For this table we took 17 crystals that contain lutetium and ran MACE-MPA-0 calculations in MACE 0.3.16 to get their density and mean nearest-neighbour distance. We did not compute the mean atomic mass. We just read it off the chemical formula.

| crystal | structure | density (g/cm³) | mean atomic mass (u) | mean nearest-neighbour distance (Å) |
|---|---|---|---|---|
| LuAlGaN3 | Imm2 | 8.23 | 52.3 | 2.0855 |
| LuSc2InN4 | P2/m | 7.42 | 54.5 | 2.2743 |
| LuTl3 | Cu3Au type | 12.38 | 197.0 | 3.3432 |
| Lu3Sb5O12 | I-43m | 7.06 | 66.3 | 2.0444 |
| LuVO4 | I4_1/a | 6.86 | 48.3 | 1.8526 |
| LaLuTa2O8 | P2 | 8.38 | 67.0 | 1.9980 |
| Lu4Ag2AuIr | R-3m | 12.71 | 163.1 | 2.9530 |
| LuAlO3 | cubic perovskite | 8.49 | 50.0 | 1.9797 |
| LuYIn2 | Heusler | 7.82 | 123.4 | 3.2408 |
| Lu2Pb2O7 | Fd-3m | 9.83 | 79.7 | 2.2010 |
| LuGaAg2O4 | P1 | 7.71 | 65.6 | 2.0728 |
| Lu3CuTe2S3 | P-62m | 4.79 | 104.4 | 2.4736 |
| LuHf | WC type | 11.64 | 176.7 | 3.2702 |
| LaLuCO | R3m | 8.64 | 85.5 | 2.4605 |
| LuAlS3 | C2/m | 4.71 | 59.6 | 2.4381 |
| LuScO3 | R3m | 6.71 | 53.6 | 2.0957 |
| LuYBiAs | R3m | 8.35 | 136.9 | 2.9500 |

When we lined up mean atomic mass against mean nearest-neighbour distance, the crystals with a higher mean atomic mass mostly had a larger mean nearest-neighbour distance too, though not in every case. One exception was LaLuTa2O8 against LuSc2InN4. LaLuTa2O8 had the higher mean atomic mass (67.0 u against 54.5 u), yet its mean nearest-neighbour distance was smaller, 1.9980 Å against 2.2743 Å.